# Overview of effective hole mass and effective electron mass in crystals that contain tin

Values of effective hole mass and effective electron mass were calculated for 14 crystals that contain tin using GLLB-SC in GPAW 26.7.0 and are tabulated here. All structures had previously been relaxed with PBEsol. No calculation is needed for the mean atomic mass, which is fixed by the formula.

```
crystal             mean atomic mass (u)  hole mass (mₑ)  electron mass (mₑ)
CdHgSnTe4 (I-4)                   134.59            0.11               0.055
ZnHgSnSe4 (I-4)                   100.08            0.26               0.132
HfSnSe2S2 (C2)                     86.54            0.91               0.586
SiGeSn2Se4S4 (C2)                  65.19            0.77               0.348
ZrSn3C4 (P-43m)                    61.92            0.77               0.424
ZrSn3S8 (R-3m)                     58.65            0.93               0.440
SnO2 (rutile)                      50.24            1.75               0.249
Ca3Ga3Ge2SnH3 (R3)                 49.70            0.11               0.211
ZrHfGeSnO8 (Pm)                    49.09            2.43               0.445
GeSnF4 (C222_1)                    44.56            1.61               0.806
Sn2CN4 (Aea2)                      43.64            1.09               0.579
MgSnN2 (I-42d)                     42.76            0.55               0.204
Mg2SiSnN4 (Pc)                     31.43            1.38               0.315
Si5SnC6 (Cm)                       27.60            0.55               0.315
```

There is a positive tendency: where the effective hole mass is larger, the effective electron mass is usually larger. One exception is SnO2 compared with HfSnSe2S2. Its effective hole mass of 1.75 mₑ exceeds the 0.91 mₑ of HfSnSe2S2, while its effective electron mass of 0.249 mₑ is smaller than the 0.586 mₑ of HfSnSe2S2.

Whether each of these crystals can actually be made is not shown by such calculations, and some exist only on paper.